Here we collect the density and formation energy of 12 crystals that contain titanium. The values come from calculations with r2SCAN+SOC, run in the unnamed plane-wave code. The mean atomic mass is set by the formula of each crystal. The calculations do not affect it.

<table>
<tr><th>crystal</th><th>structure</th><th>mean atomic mass (u)</th><th>density (g/cm³)</th><th>formation energy (eV/atom)</th></tr>
<tr><td>TiTa</td><td>Cmmm</td><td>114</td><td>10.847</td><td>0.0714</td></tr>
<tr><td>TiTaC</td><td>P3m1</td><td>80</td><td>9.954</td><td>-0.7274</td></tr>
<tr><td>Ti3Sn</td><td>P6_3/mmc</td><td>66</td><td>6.109</td><td>-0.3304</td></tr>
<tr><td>TiMoSi</td><td>Fmmm</td><td>57</td><td>6.441</td><td>-0.5757</td></tr>
<tr><td>HfTi2N3</td><td>P2/m</td><td>53</td><td>8.520</td><td>-1.9017</td></tr>
<tr><td>Ti2TaC3</td><td>Immm</td><td>52</td><td>8.262</td><td>-1.0093</td></tr>
<tr><td>Ti3TaC4</td><td>Pm-3m</td><td>47</td><td>7.440</td><td>-1.0276</td></tr>
<tr><td>Ti4Al3</td><td>P6/mmm</td><td>39</td><td>3.997</td><td>-0.4094</td></tr>
<tr><td>Ti3SnC4</td><td>P-43m</td><td>39</td><td>4.657</td><td>-0.0597</td></tr>
<tr><td>ZrTi3N4</td><td>Pmmm</td><td>36</td><td>5.917</td><td>-1.8974</td></tr>
<tr><td>Ti4C3</td><td>Cmmm</td><td>33</td><td>4.690</td><td>-0.9640</td></tr>
<tr><td>Ti3SiC4</td><td>P-43m</td><td>27</td><td>3.667</td><td>-0.2390</td></tr>
</table>

In this set, the formation energy does not follow the density in any clear way. Compare Ti3SnC4 and Ti4C3. Their density is almost equal, at 4.657 g/cm³ and 4.690 g/cm³. Their formation energy differs, at -0.0597 eV/atom and -0.9640 eV/atom.